### Crystals that contain oxygen: band gap, density, density of states near the Fermi level and mean nearest-neighbour distance

Here are the band gap, density, density of states near the Fermi level and mean nearest-neighbour distance of 10 crystals that contain oxygen, as obtained from vdW-DF3-opt2 calculations with Quantum ESPRESSO.

<table>
<tr><th>crystal</th><th>band gap (eV)</th><th>density (g/cm³)</th><th>DOS within 0.2 eV of the Fermi level (states/eV per atom)</th><th>mean nearest-neighbour distance (Å)</th></tr>
<tr><td>Sr2Ti2O5 (P4/mmm)</td><td>0.00</td><td>4.99</td><td>0.414</td><td>2.122</td></tr>
<tr><td>Sc3AlO (Pm-3m)</td><td>0.00</td><td>3.58</td><td>0.652</td><td>2.357</td></tr>
<tr><td>Ti2Pb2O5 (P4/mmm)</td><td>0.00</td><td>7.87</td><td>0.339</td><td>2.137</td></tr>
<tr><td>CdSn3O4 (Amm2)</td><td>0.00</td><td>6.36</td><td>0.049</td><td>2.192</td></tr>
<tr><td>Sc3InO (Pm-3m)</td><td>0.00</td><td>5.15</td><td>0.650</td><td>2.386</td></tr>
<tr><td>CdO (rock salt)</td><td>0.00</td><td>8.03</td><td>0.256</td><td>2.368</td></tr>
<tr><td>Sr2WO4 (I4/mmm)</td><td>0.00</td><td>7.11</td><td>0.333</td><td>2.131</td></tr>
<tr><td>Ca2Ti2O5 (P4/mmm)</td><td>0.00</td><td>3.91</td><td>0.358</td><td>2.092</td></tr>
<tr><td>Bi2Sb2O3 (R-3m)</td><td>0.00</td><td>8.18</td><td>0.156</td><td>2.522</td></tr>
<tr><td>Y3MgO (Pm-3m)</td><td>0.00</td><td>4.61</td><td>0.658</td><td>2.598</td></tr>
</table>

Ca2Ti2O5 sits at the low end with a mean nearest-neighbour distance of 2.092 Å, and Y3MgO at the high end with 2.598 Å. For this set, knowing the density tells you little about the mean nearest-neighbour distance.